## A comparison of maximum atomic spin moment, degree of spin polarisation near the Fermi level and density of states near the Fermi level among crystals that contain barium

Here we give the maximum atomic spin moment, degree of spin polarisation near the Fermi level and density of states near the Fermi level for 8 crystals that contain barium. These are calculated values, obtained with LAK in VASP 6.6.1. The structures were not relaxed with the method used for these calculations. They come from an earlier relaxation with r2SCAN. The mean atomic mass depends only on the formula, so it is not a result of the calculations.

```
crystal,structure,max. spin moment of an atom (μB),mean atomic mass (u),degree of spin polarisation (%),DOS within 0.2 eV of the Fermi level (states/eV per atom)
Ba2NbRuO6,Fm-3m,0.800,56,100,0.3
Ba2TiVO6,P4/mmm,1.038,47,100,0.2
Ba2ZrRuO6,P4/mmm,1.490,56,86,0.2
Ba2FePbO6,Fm-3m,3.523,63,96,0.1
BaYFe2O5,P4/mmm,3.965,46,88,0.1
BaHfFe2O6,P4/mmm,3.970,52,42,0.3
BaZrFe2O6,P4/mmm,3.999,44,38,0.3
Ba2NbFeO6,P4/mmm,4.113,52,41,0.1
```

On the whole, the larger the maximum atomic spin moment, the lower the degree of spin polarisation near the Fermi level. The rule does not hold for every pair. Although Ba2FePbO6 has the larger maximum atomic spin moment (3.523 μB, compared with 1.490 μB for Ba2ZrRuO6), its degree of spin polarisation near the Fermi level of 96 % is higher than the 86 % of Ba2ZrRuO6. Of all the crystals in the table, Ba2NbFeO6 has the largest maximum atomic spin moment (4.113 μB) and Ba2NbRuO6 has the smallest maximum atomic spin moment (0.800 μB). Although the maximum atomic spin moment of BaYFe2O5 (3.965 μB) is close to that of BaZrFe2O6 (3.999 μB), their degree of spin polarisation near the Fermi level differs clearly, at 88 % and 38 %. If we split the table into crystals that contain iron and those that do not, the 5 in the first group have a mean maximum atomic spin moment of 3.914 μB and the rest a mean of 1.109 μB.